Distance to the site's neighbours and change in volume per atom of point defects in crystals that contain sulfur

Listed below are the distance to the site's neighbours and change in volume per atom of 14 point defects in crystals that contain sulfur, as calculated with PET-OMAD-S in UPET 0.3.1.

\begin{tabular}{lrrrr}
\hline
crystal & crystal structure & defect & mean distance to neighbours (Å) & change in volume (\%) \\
\hline
Sn3Te2S & P-3m1 & As-doped, cell of 24 atoms & 2.9399 & -2.180 \\
Cd4Te2SeS & Pmm2 & 12.5\% Ag & 2.6600 & -1.490 \\
Pb2SeS & R-3m & 25\% P & 2.9088 & -1.111 \\
NbCu3S4 & P-43m & 25\% P & 2.3222 & -0.713 \\
CuS2 & Pa-3 & P-doped, cell of 24 atoms & 2.0558 & -0.098 \\
Cu2ZnSnS4 & Pmn2\_1 & In-doped, cell of 32 atoms & 2.4649 & -0.038 \\
SnSeS & I4\_1md & In-doped, cell of 24 atoms & 2.6870 & -0.023 \\
Cu3AsS4 & Pmn2\_1 & P-doped, cell of 32 atoms & 2.2341 & 0.057 \\
CaHgSO & P6\_3mc & In-doped, +1.6\% biaxial strain in the (0001) plane, cell of 32 atoms & 2.1853 & 0.064 \\
In3Bi3S8 & R-3m & Zn-doped, cell of 28 atoms & 2.5820 & 0.881 \\
Mg3ZnTe2S2 & Cmm2 & Se-doped, cell of 32 atoms & 2.5744 & 0.927 \\
CdS & wurtzite & Br-doped, cell of 36 atoms & 2.8267 & 1.647 \\
Zn5CdS6 & P3m1 & Br-doped, cell of 36 atoms & 2.7195 & 2.145 \\
PdPtS2 & Pmm2 & Bi-doped, cell of 24 atoms & 2.6916 & 4.525 \\
\hline
\end{tabular}

The largest change in volume per atom in the table belongs to Bi-doped PdPtS2, at 4.525 %, and the smallest to As-doped Sn3Te2S, at -2.180 %. Sorting the entries by distance to the site's neighbours does not put them in any recognisable order of change in volume per atom.

A close match in distance to the site's neighbours does not mean a close match in change in volume per atom. In-doped SnSeS has 2.6870 Å and Bi-doped PdPtS2 2.6916 Å, yet the change in volume per atom is -0.023 % for the one and 4.525 % for the other. Of the entries, 3 contain tellurium. Their mean change in volume per atom is -0.914 %, while the remaining crystals average 0.667 %.